### Films with (110) faces: work function, density of states near the Fermi level and net spin moment per atom

For 13 films with (110) faces, we compute the work function, density of states near the Fermi level and net spin moment per atom with PBE, using GPAW 26.7.0, and collect the results in the table below. We first relax all structures with PBEsol and then carry out the calculations on them.

| crystal | crystal structure | film | work function (eV) | DOS within 0.2 eV of the Fermi level (states/eV per atom) | net moment per atom (μB) |
|---|---|---|---|---|---|
| MnBe2Co(110) | Heusler | 5.6 Å | 4.8 | 0.7 | 0.89 |
| FeCo3(110) | Pmmm | 6.0 Å | 3.8 | 0.9 | 1.90 |
| NbZn2Fe(110) | P4/mmm | 5.8 Å | 4.2 | 0.8 | 0.58 |
| Co(110) | fcc | 3.7 Å | 3.2 | 1.5 | 1.80 |
| Al2CoCu(110) | – | 10 Å, Al at the surface | 4.7 | 0.5 | 0.08 |
| Fe3Co5Mo2(110) | – | 10 Å, Mo at the surface | 4.5 | 1.2 | 1.47 |
| Ni2Pt(110) | – | 7 Å, Pt at the surface | 5.2 | 1.7 | 0.57 |
| CoPt(110) | P4/mmm | 9.4 Å | 5.1 | 1.3 | 1.15 |
| Mn2AlAu(110) | Pmmm | 6.7 Å | 4.5 | 0.9 | 1.74 |
| NiPt(110) | – | 8 Å, Pt at the surface | 5.3 | 1.6 | 0.49 |
| FeNi(110) | – | 9 Å, Fe at the surface | 4.6 | 0.9 | 1.69 |
| Al2CoAg(110) | – | 8 Å, Al at the surface | 4.7 | 0.5 | 0.00 |
| InFeCo2(110) | Heusler | 8.3 Å | 4.4 | 0.9 | 1.30 |

FeCo3(110) has the largest net spin moment per atom in the table (1.90 μB), and Al2CoAg(110) has the smallest net spin moment per atom (0.00 μB). Crystals with a larger work function tend to have a smaller net spin moment per atom. Compared with NbZn2Fe(110), FeNi(110) goes against the trend. It has a larger work function, 4.6 eV instead of 4.2 eV, and still its net spin moment per atom of 1.69 μB is larger than the 0.58 μB of NbZn2Fe(110). We find a further exception in Ni2Pt(110) and Al2CoAg(110). Although Ni2Pt(110) has the larger work function (5.2 eV for Ni2Pt(110), 4.7 eV for Al2CoAg(110)), its net spin moment per atom of 0.57 μB is larger than the 0.00 μB of Al2CoAg(110).